# Crystals of three elements: mean nearest-neighbour distance and density

This table holds calculated mean nearest-neighbour distance and density for 6 crystals of three elements. The method is HSE12s, and the program is the unnamed code. Mean atomic mass comes straight from the formula, not from the calculations.

```
crystal   structure  mean nearest-neighbour distance (Å)  density (g/cm³)  mean atomic mass (u)
Cu2GeSe3       Imm2                               2.3811            5.506                    73
Zr3WSi2        Fmm2                               2.6778            8.077                    86
VGeS4        I4_1md                               2.2598            3.768                    42
Al2NiRh     Heusler                               2.5290            7.186                    54
HfGeSe4      I4_1/a                               2.4583            6.982                    95
BaZn3O4        Cmmm                               2.0839            5.319                    50
```

The density ranges from 3.768 g/cm³ for VGeS4 up to 8.077 g/cm³ for Zr3WSi2. Crystals with a higher density mostly have a larger mean nearest-neighbour distance too. BaZn3O4 and VGeS4 go against this. BaZn3O4 has the higher density, 5.319 g/cm³ to 3.768 g/cm³, while its mean nearest-neighbour distance of 2.0839 Å is smaller than the 2.2598 Å of VGeS4. If we group by whether the crystals contain germanium, the 3 that do average 5.419 g/cm³ in density, and the others 6.861 g/cm³.